**Calculated band gap, effective electron mass, mean nearest-neighbour distance and effective hole mass of crystals that contain arsenic**

The table that follows gathers 12 crystals that contain arsenic together with their band gap, effective electron mass, mean nearest-neighbour distance and effective hole mass. The values are not measured but calculated, with MS2 as implemented in GPAW.

| crystal | band gap (eV) | electron mass (mₑ) | mean nearest-neighbour distance (Å) | hole mass (mₑ) |
|---|---|---|---|---|
| MgGeAs2 (I-42d) | 1.3 | 0.11 | 2.48 | 0.202 |
| LiMgAs (half-Heusler) | 1.6 | 0.30 | 2.67 | 0.335 |
| BeGeAs2 (I-42d) | 1.0 | 0.33 | 2.30 | 0.209 |
| Al3AsP2 (P3m1) | 1.7 | 0.33 | 2.38 | 0.355 |
| ZrRhAs (half-Heusler) | 1.3 | 0.32 | 2.62 | 0.363 |
| Al3As2P (P3m1) | 1.7 | 0.33 | 2.41 | 0.320 |
| MgSiAs2 (I-42d) | 1.6 | 0.35 | 2.42 | 0.282 |
| CdSiAs2 (I-42d) | 1.2 | 0.08 | 2.43 | 0.178 |
| NaLi2As (Heusler) | 1.5 | 0.30 | 2.76 | 0.323 |
| AlIn2AsP2 (P3m1) | 1.1 | 0.10 | 2.49 | 0.202 |
| AlGaInAsP2 (Pmm2) | 1.7 | 0.23 | 2.42 | 0.254 |
| TiRhAs (half-Heusler) | 1.1 | 0.62 | 2.53 | 0.580 |

Of the crystals in the table, TiRhAs has the largest effective electron mass, 0.62 mₑ, and CdSiAs2 the smallest, 0.08 mₑ. Looking down the table, I see that the crystals with a larger effective hole mass mostly show a larger effective electron mass too. I note an exception in ZrRhAs and MgSiAs2. Although ZrRhAs has a larger effective hole mass (0.363 mₑ) than MgSiAs2 (0.282 mₑ), its effective electron mass of 0.32 mₑ is smaller than the 0.35 mₑ found for MgSiAs2. LiMgAs and BeGeAs2 also run against the tendency: the effective hole mass is 0.335 mₑ for LiMgAs and 0.209 mₑ for BeGeAs2, yet the effective electron mass is 0.30 mₑ for LiMgAs and 0.33 mₑ for BeGeAs2, so the effective electron mass of LiMgAs is smaller.